# Computed values for crystals that contain copper: density and net spin moment per atom

For 15 crystals that contain copper, the density and net spin moment per atom were calculated with r2SCAN using VASP, and the results are collected in the following table.

```
crystal,structure,density (g/cm³),net moment per atom (μB)
SmGa3Cu,I-4m2,7.555,1.15
Nd2CuO4,I4/mmm,7.491,0.82
MnCu2SiS4,Pmn2_1,3.819,0.62
HfCoCu2Se4,I-42m,6.266,0.38
CoCu4,R-3m,9.143,0.36
CoCu2GeTe4,I-42m,6.023,0.34
Ni2CuAg,F-43m,9.622,0.22
Zn2CdCuO4,P3m1,6.020,0.13
Cu3BiO4,I-42m,8.209,0.12
CuH4Cl2O2,C2/m,2.567,0.11
Sr2CuTeO6,I4/m,6.108,0.10
InNi3Cu3Sn,Pmm2,8.327,0.09
Al2Ni2CuAg5,Pm,8.521,0.09
Ti2Cu5AgW2,P4mm,10.435,0.06
AlCoCu2,P-3m1,7.248,0.00
```

The values of net spin moment per atom span the interval between AlCoCu2, at 0.00 μB, and SmGa3Cu, at 1.15 μB. Knowing the density of a crystal in this table does not allow a reliable guess at its net spin moment per atom.